Below you'll find 11 crystals that contain sulfur with their volume per atom and Young's modulus. These are calculated values. The method was Stillinger-Weber, run in LAMMPS.

```
crystal,structure,volume per atom (Å³),Young's modulus (GPa)
CdS,P6_3mc,24.828,101.9
Cd6TeS5,P31m,26.190,90.4
Zn2Cd2Se3S,Pm,24.426,87.1
Zn3Te2S,Cm,25.452,85.5
Zn4CdHgS6,Pm,21.491,84.1
Zn2Cd2Hg2Se3S3,Pm,24.608,78.2
Zn2Cd2Te2SeS,Pm,27.238,72.5
Cd10Hg2Te10SeS,P1,32.543,53.5
ZnHg3Te2SeS,Cm,28.384,48.9
Hg4TeSe2S,Pm,28.593,48.6
Hg3TeSeS,Imm2,28.771,46.2
```

The volume per atom of Cd10Hg2Te10SeS is the largest here, 32.543 Å³. The volume per atom of Zn4CdHgS6 is the smallest, 21.491 Å³. Young's modulus and volume per atom mostly move in opposite directions. Where the Young's modulus is higher, the volume per atom is usually smaller. CdS and Zn4CdHgS6 go against this. CdS has the higher Young's modulus, 101.9 GPa against 84.1 GPa. Yet its volume per atom is larger, 24.828 Å³ against 21.491 Å³.